We calculate the lattice parameter a, elastic constant C44 and formation energy of 8 crystals of space group Fm-3m that contain oxygen with MACE-MPA-0, running MACE 0.3.16, and collect the results in this table.

<table>
<tr><th>crystal</th><th>a (Å)</th><th>C44 (GPa)</th><th>formation energy (eV/atom)</th></tr>
<tr><td>Sc6Al2O</td><td>8.8556</td><td>59.39</td><td>-0.927</td></tr>
<tr><td>Sc6In2O</td><td>9.0273</td><td>61.52</td><td>-0.956</td></tr>
<tr><td>Sc6Ga2O</td><td>8.7733</td><td>58.45</td><td>-0.998</td></tr>
<tr><td>Ba2GaOsO6</td><td>8.1164</td><td>83.04</td><td>-2.095</td></tr>
<tr><td>Ca2LiOsO6</td><td>7.7500</td><td>43.68</td><td>-2.101</td></tr>
<tr><td>Ca2MgOsO6</td><td>7.8559</td><td>29.74</td><td>-2.295</td></tr>
<tr><td>Sr2MgOsO6</td><td>7.9783</td><td>69.34</td><td>-2.376</td></tr>
<tr><td>YScAl2O6</td><td>7.3466</td><td>122.15</td><td>-3.170</td></tr>
</table>

YScAl2O6 shows the lowest formation energy (-3.170 eV/atom), while Sc6Al2O shows the highest (-0.927 eV/atom). A higher formation energy generally goes with a larger lattice parameter a in this table. The tendency does not hold for Ca2LiOsO6 and Sr2MgOsO6. Although Ca2LiOsO6 has a higher formation energy (-2.101 eV/atom, against -2.376 eV/atom for Sr2MgOsO6), its lattice parameter a of 7.7500 Å is smaller than the 7.9783 Å of Sr2MgOsO6.